Calculated mean nearest-neighbour distance, density and formation energy for crystals of space group P2/m that contain nickel

We calculated mean nearest-neighbour distance, density and formation energy for 10 crystals of space group P2/m that contain nickel. The method was PBE, and the program was SIESTA.

| crystal | mean nearest-neighbour distance (Å) | density (g/cm³) | formation energy (eV/atom) |
|---|---|---|---|
| Al3CoNi2 | 2.484 | 5.93 | −0.6201 |
| Ni5Pt | 2.502 | 11.38 | −0.0190 |
| NiPtRu2 | 2.668 | 13.86 | 0.1144 |
| CoNi2RuSi8 | 2.349 | 5.02 | −0.3405 |
| CoNiRu2Si8 | 2.343 | 5.30 | −0.3339 |
| Fe2NiPt | 2.603 | 11.82 | −0.0906 |
| In3Ni4Ag3 | 2.610 | 8.59 | 0.1194 |
| Li2ZrNiS4 | 2.424 | 3.49 | −1.1595 |
| BaNiPdAs2 | 2.648 | 7.01 | −0.7046 |
| NiCu2Ag | 2.637 | 9.22 | 0.1753 |

NiPtRu2 has the highest density in the table, at 13.86 g/cm³. Li2ZrNiS4 has the lowest, at 3.49 g/cm³. Crystals with a larger mean nearest-neighbour distance mostly have a higher density as well. BaNiPdAs2 and Ni5Pt go against the tendency. The mean nearest-neighbour distance is larger for BaNiPdAs2, at 2.648 Å against 2.502 Å. Its density is still lower, at 7.01 g/cm³ against 11.38 g/cm³. Volumes from PBE tend to be slightly larger than measured ones. So the densities come out slightly too low.